### The volume per atom and minimum direct gap of crystals that contain oxygen

For 9 crystals that contain oxygen, the volume per atom and minimum direct gap come from calculations with AM05 in SIESTA 5.4.2. The table collects them.

| crystal | structure | volume per atom (Å³) | minimum direct gap (eV) |
|---|---|---|---|
| AlBO3 | R-3c | 7.972 | 5.83 |
| InBO3 | R-3c | 10.678 | 3.05 |
| TiO2 | P4_2/nmc | 9.727 | 2.46 |
| YTaO4 | P2/c | 12.151 | 4.40 |
| K2PbO2 | Immm | 23.134 | 0.20 |
| BaPbO3 | Imma | 16.297 | 0.30 |
| TiPbSeO2 | P4mm | 17.727 | 1.26 |
| ZnO | wurtzite | 11.804 | 1.01 |
| GeSnO3 | Amm2 | 13.783 | 2.02 |

Crystals with a larger minimum direct gap mostly have a smaller volume per atom. Compare YTaO4 with TiO2. The minimum direct gap is 4.40 eV for YTaO4 and 2.46 eV for TiO2. The volume per atom is 12.151 Å³ for YTaO4 and 9.727 Å³ for TiO2, so it is larger for the crystal with the larger minimum direct gap. GeSnO3 and ZnO form one more exception. The minimum direct gap is larger for GeSnO3 (2.02 eV) than for ZnO (1.01 eV). The volume per atom, however, is larger for GeSnO3. It is 13.783 Å³, compared with 11.804 Å³ for ZnO. The 3 crystals that contain lead have a mean minimum direct gap of 0.59 eV. The others have a mean of 3.13 eV. AlBO3 has the largest minimum direct gap in the table, 5.83 eV. K2PbO2 has the smallest, 0.20 eV.